We calculated Fermi velocity and density of states near the Fermi level for 7 crystals of space group P3m1. The method was PBE, and the program was FLEUR. Structure relaxation was done separately, with PBEsol. The mean atomic mass comes directly from the formula, not from the calculations.

| crystal | mean Fermi velocity (×10⁵ m/s) | DOS within 0.2 eV of the Fermi level (states/eV per atom) | mean atomic mass (u) |
|---|---|---|---|
| TiNbSi | 3.8 | 0.7 | 56.3 |
| In2AsN | 3.9 | 0.2 | 79.6 |
| TaMoCS | 5.2 | 0.4 | 80.2 |
| TiSnTe | 4.3 | 0.6 | 98.1 |
| HfMoSi | 4.2 | 0.5 | 100.8 |
| GaAuPdSn | 9.0 | 0.4 | 123.0 |
| InAuSb2 | 6.5 | 0.5 | 138.8 |

Of all entries, GaAuPdSn has the highest Fermi velocity (9.0 ×10⁵ m/s). TiNbSi has the lowest (3.8 ×10⁵ m/s). Sorting by the mean atomic mass roughly sorts the crystals by the Fermi velocity as well, in the same direction. One exception involves HfMoSi and TaMoCS. Of the two, HfMoSi has the higher mean atomic mass, 100.8 u to 80.2 u. Its Fermi velocity, at 4.2 ×10⁵ m/s, is lower than the 5.2 ×10⁵ m/s of TaMoCS.